**Volume per atom and density of crystals of two elements: calculated values**

The following table gives calculated values of the volume per atom and density for 7 crystals of two elements. All calculations were carried out with PBEsol in VASP.

| crystal | volume per atom (Å³) | density (g/cm³) |
|---|---|---|
| PtSe2 (rutile) | 21.5 | 9.1 |
| YbY (P4/mmm) | 30.6 | 7.1 |
| TiAs (P6_3/mmc) | 16.8 | 6.1 |
| BAs (CsCl type) | 12.2 | 5.8 |
| AgI (zinc blende) | 33.5 | 5.8 |
| BP (rock salt) | 9.8 | 3.5 |
| Ca3Y (Fm-3m) | 36.9 | 2.4 |

The volume per atom ranged from 9.8 Å³ for BP to 36.9 Å³ for Ca3Y. The values of the volume per atom were scattered without a clear pattern when set against the density. The density of a crystal is its mean atomic mass divided by its volume per atom. With the mass in u and the volume in Å³, the quotient was multiplied by 1.6605 to express it in g/cm³.